We look at 6 crystals of space group I-4m2 that contain silicon. The table gives their Fermi velocity, mean nearest-neighbour distance and density of states near the Fermi level. The values were calculated in the unnamed code with PBEsol.

```json
[
  {"crystal": "NiPtSi", "mean Fermi velocity (×10⁵ m/s)": 5.7, "mean nearest-neighbour distance (Å)": 2.3737, "DOS within 0.2 eV of the Fermi level (states/eV per atom)": 0.500},
  {"crystal": "PdPtSi", "mean Fermi velocity (×10⁵ m/s)": 6.8, "mean nearest-neighbour distance (Å)": 2.4533, "DOS within 0.2 eV of the Fermi level (states/eV per atom)": 0.425},
  {"crystal": "SiGe", "mean Fermi velocity (×10⁵ m/s)": 13.2, "mean nearest-neighbour distance (Å)": 2.5594, "DOS within 0.2 eV of the Fermi level (states/eV per atom)": 0.363},
  {"crystal": "NbRuSi2", "mean Fermi velocity (×10⁵ m/s)": 3.8, "mean nearest-neighbour distance (Å)": 2.5703, "DOS within 0.2 eV of the Fermi level (states/eV per atom)": 0.791},
  {"crystal": "PdSiGe", "mean Fermi velocity (×10⁵ m/s)": 7.4, "mean nearest-neighbour distance (Å)": 2.5956, "DOS within 0.2 eV of the Fermi level (states/eV per atom)": 0.520},
  {"crystal": "SiSn", "mean Fermi velocity (×10⁵ m/s)": 12.6, "mean nearest-neighbour distance (Å)": 2.7538, "DOS within 0.2 eV of the Fermi level (states/eV per atom)": 0.401}
]
```

Crystals with a higher Fermi velocity mostly have a lower density of states near the Fermi level. The trend has exceptions. One is PdSiGe. Its Fermi velocity is 7.4 ×10⁵ m/s, above the 5.7 ×10⁵ m/s of NiPtSi. But its density of states near the Fermi level, 0.520 states/eV per atom, is higher than the 0.500 states/eV per atom of NiPtSi. NbRuSi2 has the highest density of states near the Fermi level in the table, 0.791 states/eV per atom. The lowest density of states near the Fermi level belongs to SiGe, with 0.363 states/eV per atom.